**Debye temperature, elastic constant C11 and density of crystals of space group R-3m**

This screening covered 8 crystals of space group R-3m. Their Debye temperature, elastic constant C11 and density were computed with PET-OMat-S+D3(BJ) in UPET 0.3.1 and are collected in the table.

```json
[
  {"crystal": "MgPbN2", "elastic Debye temperature (K)": 464, "C11 (GPa)": 300.07, "density (g/cm³)": 8.68},
  {"crystal": "GaP", "elastic Debye temperature (K)": 414, "C11 (GPa)": 142.56, "density (g/cm³)": 4.11},
  {"crystal": "BP", "elastic Debye temperature (K)": 1038, "C11 (GPa)": 389.69, "density (g/cm³)": 3.03},
  {"crystal": "ScInCu2O4", "elastic Debye temperature (K)": 377, "C11 (GPa)": 186.86, "density (g/cm³)": 5.47},
  {"crystal": "Sc3In2N5", "elastic Debye temperature (K)": 628, "C11 (GPa)": 372.21, "density (g/cm³)": 6.11},
  {"crystal": "BaNb2P2O11", "elastic Debye temperature (K)": 478, "C11 (GPa)": 185.50, "density (g/cm³)": 3.88},
  {"crystal": "Mg2PI", "elastic Debye temperature (K)": 327, "C11 (GPa)": 115.96, "density (g/cm³)": 3.78},
  {"crystal": "MgSnN2", "elastic Debye temperature (K)": 639, "C11 (GPa)": 375.35, "density (g/cm³)": 6.34}
]
```

We see no consistent pattern linking elastic constant C11 to density among these crystals. The 3 crystals that contain nitrogen have a mean density of 7.04 g/cm³, compared with 4.05 g/cm³ for the rest. BP and MgPbN2 mark the lower and upper limits of the density, with 3.03 g/cm³ and 8.68 g/cm³ respectively.